### Computed density of states near the Fermi level and Fermi velocity for crystals with the fcc structure

Using Elk with PBE, I obtained the density of states near the Fermi level and Fermi velocity of 8 crystals with the fcc structure, listed in the table below.

```
crystal  DOS within 0.2 eV of the Fermi level (states/eV per atom)  mean Fermi velocity (×10⁵ m/s)
Pd                                                           2.247                             2.8
Ti                                                           1.727                             3.4
Co                                                           1.179                             3.7
Bi                                                           0.749                            12.1
In                                                           0.477                            13.8
Ga                                                           0.387                            15.9
Cu                                                           0.308                            10.7
Ag                                                           0.275                            13.9
```

Ga has the highest Fermi velocity in the table, at 15.9 ×10⁵ m/s, while the lowest Fermi velocity, 2.8 ×10⁵ m/s, belongs to Pd. Crystals with a higher Fermi velocity tend to have a lower density of states near the Fermi level, although the trend is not without exceptions. The tendency does not hold for In and Cu. The Fermi velocity of In is higher (13.8 ×10⁵ m/s, against 10.7 ×10⁵ m/s for Cu). Its density of states near the Fermi level is higher (0.477 states/eV per atom, against 0.308 states/eV per atom).